Here we compare 10 crystals of four elements in terms of their volume per atom and formation energy. The values were computed with PBE, using GPAW.

| crystal | structure | volume per atom (Å³) | formation energy (eV/atom) |
|---|---|---|---|
| ZrTiPb2O6 | Fm-3m | 13.476 | −2.3502 |
| W2MoSi5Ge | P1 | 13.917 | −0.2506 |
| CoPtRu2Si8 | P4mm | 14.908 | −0.3428 |
| BaNbAsO6 | P312 | 15.164 | −2.2442 |
| ScMn6Ge2Sn4 | P6/mmm | 16.153 | −0.2122 |
| HfNbSi2Ge2 | C2 | 16.299 | −0.4375 |
| InCuAgPd | F-43m | 16.559 | −0.1663 |
| Al2In4Sb3N3 | Cm | 21.472 | −0.0115 |
| Ba2Hf2Te3Se3 | P-6m2 | 32.235 | −1.3493 |
| CsSnPbBr5 | Fmmm | 37.197 | −1.2125 |

No clear connection between the formation energy and the volume per atom emerges from these data. The volume per atom spans a range from 13.476 Å³ for ZrTiPb2O6 to 37.197 Å³ for CsSnPbBr5.